We calculated the formation energy and maximum atomic spin moment of 13 crystals that contain gallium. The method was PBE. The calculations ran in VASP. Unlike the other values, the mean atomic mass is fixed by the formula. Keep in mind that some of these crystals exist only on paper. The calculations do not show which of them can be made.

```
crystal              formation energy (eV/atom)  mean atomic mass (u)  max. spin moment of an atom (μB)
AlGaFeF9 (P3m1)                           -2.74                  27.0                              4.19
GaFe2B2 (P6_3/mmc)                        -0.21                  40.6                              1.23
Ga3Co20C6 (Fm-3m)                          0.04                  50.3                              1.16
Ga2Fe3C (P4_132)                           0.04                  53.2                              1.51
Mn6GaInC2 (P4/mmm)                        -0.10                  53.8                              2.63
MgGa4Ni (I4/mcm)                          -0.19                  60.3                              0.00
V6Ga16Ni7 (Fm-3m)                         -0.22                  63.2                              1.22
HfMn6Al2Ga4 (Immm)                        -0.20                  64.7                              1.68
Ga3Fe5Sn2 (Cmcm)                          -0.03                  72.6                              2.22
LuGa2Ni3 (P-62m)                          -0.56                  81.7                              0.00
Lu4Ga4Co7Ni3 (R-3m)                       -0.42                  87.1                              1.36
MnGaNiPt (F-43m)                          -0.39                  94.6                              3.60
Hf2MnGa2Si (Pbcm)                         -0.38                  96.6                              3.16
```

Group the crystals by whether they contain manganese. There are 4 that do, with a mean maximum atomic spin moment of 2.77 μB. The others have a mean maximum atomic spin moment of 1.43 μB. For these crystals, knowing the maximum atomic spin moment does not help to guess the formation energy.